The table lists the gap between filled and empty levels and maximum atomic spin moment of 10 point defects in crystals that contain oxygen, calculated with B3LYP in the unnamed plane-wave code. Structure relaxation was done separately, with PBEsol.

| crystal | crystal structure | defect | gap between filled and empty levels (eV) | max. spin moment of an atom (μB) |
|---|---|---|---|---|
| Si2N2O | Cmc2_1 | N vacancy, cell of 29 atoms | 2.14 | 0.055 |
| Fe2TeSO8F2 | C2 | Mg-doped, cell of 28 atoms | 1.84 | 3.985 |
| Na4SnO4 | P-1 | Sn vacancy, cell of 35 atoms | 2.50 | 0.894 |
| Mg5ZnO6 | Amm2 | Au-doped, cell of 48 atoms | 2.20 | 0.444 |
| BaSrZrTiO6 | P4_2/m | V-doped, cell of 40 atoms | 3.03 | 0.757 |
| LuV4AgO12 | P-1 | V interstitial, cell of 37 atoms | 1.47 | 0.852 |
| LaYTa2O8 | C2 | Mo-doped, cell of 48 atoms | 2.48 | 0.461 |
| LaFeBi2O6 | R3 | Ge-doped, cell of 30 atoms | 1.55 | 3.978 |
| PbTiO3 | P4mm | 4.17% P, +2% biaxial strain in the (001) plane | 1.17 | 0.304 |
| HfTi2VO8 | P2 | La-doped, cell of 48 atoms | 0.96 | 0.747 |

No clear trend links gap between filled and empty levels and maximum atomic spin moment across these crystals. The maximum atomic spin moment ranges from 0.055 μB for the N vacancy in Si2N2O to 3.985 μB for Mg-doped Fe2TeSO8F2.